# Calculated density, longitudinal speed of sound and Poisson's ratio for crystals that contain aluminium

This entry covers 10 crystals that contain aluminium. Their density, longitudinal speed of sound and Poisson's ratio come from MACE-MPA-0+D3(BJ) calculations run in MACE 0.3.16. The column for the mean atomic mass is taken from the formula rather than from the calculations.

| crystal | structure | mean atomic mass (u) | density (g/cm³) | longitudinal speed of sound (km/s) | Poisson's ratio |
|---|---|---|---|---|---|
| AlGa3In2Sb5As | Cm | 96 | 5.38 | 4.0 | 0.30 |
| Hf2AlPt2Sb | I-42d | 149 | 12.22 | 4.5 | 0.33 |
| Al4GaSb4P | R3m | 70 | 4.30 | 4.8 | 0.32 |
| Al3AsP2O12 | C2 | 23 | 2.84 | 5.0 | 0.14 |
| Al2Ga6P7N | Pm | 44 | 3.85 | 6.2 | 0.30 |
| Al2GaInP4 | P-4m2 | 45 | 3.49 | 6.4 | 0.31 |
| Y2Al2InN5 | R3m | 42 | 5.96 | 7.1 | 0.32 |
| YScAl2O6 | P-3m1 | 28 | 4.25 | 8.4 | 0.29 |
| Sc2AlInN4 | Pmmm | 36 | 5.46 | 8.5 | 0.24 |
| ScAlO3 | R-3 | 24 | 3.95 | 9.2 | 0.29 |

A higher longitudinal speed of sound tends to come with a lower mean atomic mass in this table. It does not hold for Y2Al2InN5 and Al3AsP2O12. Here the crystal with the higher longitudinal speed of sound, Y2Al2InN5 (7.1 km/s against 5.0 km/s), is also the one whose mean atomic mass is higher (42 u against 23 u). Averaged over the 3 crystals that contain scandium, the longitudinal speed of sound is 8.7 km/s. For the rest it is 5.4 km/s.